The following table contains the density of states near the Fermi level and distance to the site's neighbours of 10 point defects in crystals that contain niobium. None of the values are measured. They were obtained from calculations with PBEsol in VASP.

```
crystal     crystal structure                      defect  DOS within 0.4 eV of the Fermi level (states/eV per atom)  mean distance to neighbours (Å)
NbSi3C4                  P3m1  Ga-doped, cell of 32 atoms                                                      0.155                             2.01
NbSi2                  P6_222                     11.1% V                                                      0.343                             2.64
Nb3Ge                   Pm-3n                      25% Ga                                                      1.137                             2.87
TaNbC2                   R-3m   W-doped, cell of 32 atoms                                                      0.340                             2.20
Ta6NbC7                  R-3m                    14.3% Si                                                      0.408                             2.79
Nb2CS2                      –                25% N, sheet                                                      0.259                             2.26
BaSrNb2O6              P4/mmm                     8.33% N                                                      0.217                             1.98
ZrHf2NbN4                Cmmm  Cl-doped, cell of 32 atoms                                                      0.342                             2.48
Ta3Nb3B4C2              P-3m1  Cl-doped, cell of 36 atoms                                                      0.286                             2.55
NbMoAs2                 P-3m1  Sn-doped, cell of 32 atoms                                                      0.477                             2.72
```

- In general, the density of states near the Fermi level is higher where the distance to the site's neighbours is larger, with some exceptions.
- The comparison of Ga-doped NbSi3C4 with BaSrNb2O6 with 8.33% N runs against this pattern. Although Ga-doped NbSi3C4 has a larger distance to the site's neighbours (2.01 Å versus 1.98 Å), its density of states near the Fermi level of 0.155 states/eV per atom is lower than that of BaSrNb2O6 with 8.33% N (0.217 states/eV per atom).
- Of all the entries, Ga-doped NbSi3C4 shows the lowest density of states near the Fermi level and Nb3Ge with 25% Ga the highest, with values of 0.155 states/eV per atom and 1.137 states/eV per atom respectively.